## Films with (101) faces and their calculated density of states near the Fermi level and work function

Calculations with PBE in SIESTA give the density of states near the Fermi level and work function listed below for 13 films with (101) faces. Before these calculations, the structures were relaxed with PBEsol.

| crystal | crystal structure | film | DOS within 0.2 eV of the Fermi level (states/eV per atom) | work function (eV) |
|---|---|---|---|---|
| Co2B(101) | I4/mcm | 6.4 Å | 1.2 | 4.42 |
| Zr4AuP(101) | P4/mcc | 8.3 Å | 1.0 | 2.99 |
| FePt(101) | P4/mmm | 8.7 Å | 0.9 | 4.91 |
| LaMn2Ge2(101) | I4/mmm | 3.8 Å | 0.9 | 4.37 |
| Ta2Si(101) | I4/mcm | 3.9 Å | 0.8 | 3.89 |
| FeGe2(101) | I4/mcm | 5.6 Å | 0.7 | 4.25 |
| BaCr2As2(101) | I4/mmm | 11.5 Å | 0.7 | 3.73 |
| Ti5Pb2Sb8(101) | – | 11 Å, Pb at the surface | 0.6 | 3.68 |
| Ti5Sn2Sb8(101) | – | 11 Å, Sn at the surface | 0.6 | 3.81 |
| TiSb2(101) | – | 11 Å, Sb at the surface | 0.6 | 4.05 |
| AgO(101) | P4_2/mmc | 8.3 Å | 0.6 | 5.39 |
| Tl2Au(101) | I4/mcm | 8.9 Å | 0.4 | 3.56 |
| CoNiSi4(101) | P4/mmm | 12.3 Å | 0.3 | 4.81 |

In this set of crystals, the density of states near the Fermi level does not follow the work function in any recognizable way. The work function is largest for AgO(101), at 5.39 eV, and smallest for Zr4AuP(101), at 2.99 eV.